**Fermi velocity and minimum optical phonon frequency for crystals that contain aluminium: calculated values**

The table below gives the Fermi velocity and minimum optical phonon frequency of 7 crystals that contain aluminium, as calculated with PW91 in SIESTA 5.4.2.

\begin{tabular}{lrr}
\hline
crystal & mean Fermi velocity (×10⁵ m/s) & min. optical phonon at Γ (cm⁻¹) \\
\hline
Lu2MgAl (Heusler) & 4.064 & 103.3 \\
Al2Ni (I4/mmm) & 8.203 & 200.6 \\
AlRu2Mo (Heusler) & 2.316 & 148.4 \\
LuZnAlPd (F-43m) & 6.349 & 103.5 \\
AlInBi2 (Amm2) & 9.201 & 24.2 \\
MgSc2Al (Heusler) & 3.100 & 206.8 \\
Al2Pt (I4/mmm) & 9.868 & 159.0 \\
\hline
\end{tabular}

The Fermi velocity ranges from 2.316 ×10⁵ m/s for AlRu2Mo to 9.868 ×10⁵ m/s for Al2Pt. When the crystals are compared by Fermi velocity and by minimum optical phonon frequency, no clear connection between the two is found.